### Reading a table of density of states near the Fermi level and formation energy for crystals that contain neodymium

Each row of the table is one of 8 crystals that contain neodymium, and the columns give the density of states near the Fermi level and formation energy. These values were obtained by calculation with PBE in VASP 6.6.1.

| crystal | structure | DOS within 0.2 eV of the Fermi level (states/eV per atom) | formation energy (eV/atom) |
|---|---|---|---|
| LaNdAl2Si2 | Imm2 | 2.923 | -0.579 |
| NdPdBi | half-Heusler | 2.119 | -0.876 |
| Nd2SbO2 | I4/mmm | 1.864 | -2.578 |
| NdSn2Pb | P4/mmm | 1.748 | -0.491 |
| NdAlGe | I4_1md | 1.373 | -0.649 |
| NdFeAuSi3 | P-6m2 | 1.347 | -0.278 |
| NdAuIrSi3 | P-6m2 | 1.068 | -0.402 |
| LaNdCrGa6 | F-43m | 0.967 | -0.490 |

As a rough rule, crystals with a higher formation energy tend to have a lower density of states near the Fermi level. The trend breaks for LaNdAl2Si2 and Nd2SbO2: LaNdAl2Si2 has a higher formation energy (-0.579 eV/atom, against -2.578 eV/atom for Nd2SbO2), but the density of states near the Fermi level of LaNdAl2Si2 is higher, at 2.923 states/eV per atom against 1.864 states/eV per atom. Of all the crystals listed, NdFeAuSi3 has the highest formation energy and Nd2SbO2 the lowest formation energy, with -0.278 eV/atom and -2.578 eV/atom.